**Table of surface energy, electron affinity and band gap for films that contain selenium**

Below are 10 films that contain selenium with their surface energy, electron affinity and band gap. I computed every value in VASP at the PBE level.

| crystal | crystal structure | film | surface energy (J/m²) | electron affinity (eV) | band gap (eV) |
|---|---|---|---|---|---|
| CaSe(001) | rock salt | 8.8 Å | 0.369 | 2.5 | 2.3 |
| MgZnSeS(11-20) | R3m | 4.0 Å | 0.291 | 3.3 | 3.0 |
| ZnCdSe2(11-20) | R3m | 4.2 Å | 0.197 | 3.7 | 2.1 |
| Pb6Te2SeS3(100) | C2/m | 13.2 Å | 0.249 | 3.7 | 1.0 |
| CdSe(110) | zinc blende | 4.4 Å | 0.214 | 3.9 | 1.9 |
| LaSeBr(010) | Pnma | 6.8 Å | 0.136 | 4.2 | 1.7 |
| GeSe2(100) | Fdd2 | 6.9 Å | 0.267 | 4.2 | 1.1 |
| Bi2Se3(100) | Pnma | 11.7 Å | 0.054 | 4.4 | 1.0 |
| InCuSe2(11-20) | R3m | 8.3 Å | 0.256 | 4.5 | 0.3 |
| PdSeS(100) | Pca2_1 | 11.7 Å | 0.456 | 4.6 | 0.5 |

I see a tendency for crystals with a larger band gap to have a smaller electron affinity, with some exceptions. Compare LaSeBr(010) with Pb6Te2SeS3(100). With 1.7 eV against 1.0 eV, LaSeBr(010) has a larger band gap, yet its electron affinity of 4.2 eV is larger than the 3.7 eV of Pb6Te2SeS3(100). In this table MgZnSeS(11-20) reaches the largest band gap, 3.0 eV, while InCuSe2(11-20) has the smallest band gap, 0.3 eV.